Each row below is one of 7 crystals of space group C2, with its mean nearest-neighbour distance and density as calculated by VASP 6.6.1 using TPSS.

```
crystal     mean nearest-neighbour distance (Å)  density (g/cm³)
Al3GaRu2                                   2.57             7.04
CoCu2SnSe4                                 2.43             5.59
LuYSi2O7                                   1.74             5.11
VGaCu4Se8                                  2.35             5.40
Al3GaOs2                                   2.58            10.51
CoCu2SnTe4                                 2.60             6.01
Al3GaFe2                                   2.49             5.74
```

The highest density in this set belongs to Al3GaOs2 (10.51 g/cm³). The lowest belongs to LuYSi2O7 (5.11 g/cm³). Crystals with a larger mean nearest-neighbour distance tend to have a higher density as well, though not in every case.

The trend does not hold for CoCu2SnTe4 and Al3GaRu2. CoCu2SnTe4 has a larger mean nearest-neighbour distance than Al3GaRu2 (2.60 Å and 2.57 Å). Its density of 6.01 g/cm³ is still lower than the 7.04 g/cm³ of Al3GaRu2. The 3 crystals that contain aluminium have a mean density of 7.76 g/cm³. The others average 5.53 g/cm³. For Al3GaOs2 and CoCu2SnTe4 the mean nearest-neighbour distance is almost the same (2.58 Å versus 2.60 Å), yet the density of Al3GaOs2 is 10.51 g/cm³ and that of CoCu2SnTe4 is 6.01 g/cm³.

Calculations of this kind do not show whether all of these crystals can actually be made, and some of them exist only on paper.